Using SIESTA 5.4.2 with RPBE, we calculated the bulk modulus, band gap and lattice parameter a of 6 crystals of space group P-43m. The table summarizes the values. Unlike the other columns, the mean atomic mass comes from the formula alone, not from the calculations.

| crystal | bulk modulus (GPa) | band gap (eV) | a (Å) | mean atomic mass (u) |
|---|---|---|---|---|
| In4AsN3 | 82 | 0.0 | 5.425 | 72.03 |
| In4Sb3As | 36 | 0.0 | 6.617 | 112.44 |
| Hg4TeSe3 | 42 | 0.0 | 6.372 | 145.86 |
| Hg4Te3Se | 41 | 0.0 | 6.561 | 158.02 |
| In4AsP3 | 53 | 0.2 | 6.092 | 78.39 |
| Zr4Co4Sb3As | 134 | 1.1 | 6.092 | 86.74 |

The lattice parameter a ranges from 5.425 Å for In4AsN3 to 6.617 Å for In4Sb3As. In most cases, a higher bulk modulus goes together with a smaller lattice parameter a. Compare Zr4Co4Sb3As and In4AsN3: the bulk modulus is higher for Zr4Co4Sb3As (134 GPa as opposed to 82 GPa), yet the lattice parameter a of Zr4Co4Sb3As is larger, at 6.092 Å against 5.425 Å.